## A table of density, volume per atom and formation energy for crystals of four elements

Using VASP with PBEsol, we calculated the density, volume per atom and formation energy of 11 crystals of four elements. The results are tabulated here. The mean atomic mass is listed for reference. It was not computed. It is fixed by the formula.

| crystal | density (g/cm³) | volume per atom (Å³) | mean atomic mass (u) | formation energy (eV/atom) |
|---|---|---|---|---|
| Sn4Pb2Te3Se3 (P2/m) | 7.111 | 29.36 | 125.7 | -0.39 |
| Ge2BiSb3Te8 (C222) | 6.609 | 31.23 | 124.3 | -0.01 |
| GaCdSbSe (R3m) | 5.602 | 28.37 | 95.7 | -0.33 |
| MgZnCd2Se4 (P222_1) | 5.010 | 26.12 | 78.8 | -0.74 |
| HfTi2IrSi4 (Pm) | 8.141 | 14.76 | 72.3 | -0.70 |
| CsSc2AsC (P4mm) | 3.577 | 28.76 | 62.0 | -0.44 |
| HfTi2NbN4 (P2/m) | 8.670 | 10.13 | 52.9 | -1.77 |
| Al4B2As5N (P3m1) | 3.906 | 18.35 | 43.2 | 0.15 |
| SrCaCr2O5 (Pmmm) | 4.866 | 11.82 | 34.6 | -2.36 |
| Ca2ZrTiO6 (Amm2) | 4.041 | 12.95 | 31.5 | -3.25 |
| LiSc2NbO6 (Pm) | 3.507 | 13.53 | 28.6 | -3.04 |

The mean atomic mass and the volume per atom tend to rise together in this table. A crystal with a higher mean atomic mass will most often have a larger volume per atom. A few may break the pattern. The trend does not hold for every pair. Compare HfTi2NbN4 with LiSc2NbO6. The mean atomic mass of HfTi2NbN4 is 52.9 u, that of LiSc2NbO6 is 28.6 u. But the volume per atom of HfTi2NbN4 is smaller, at 10.13 Å³ against 13.53 Å³.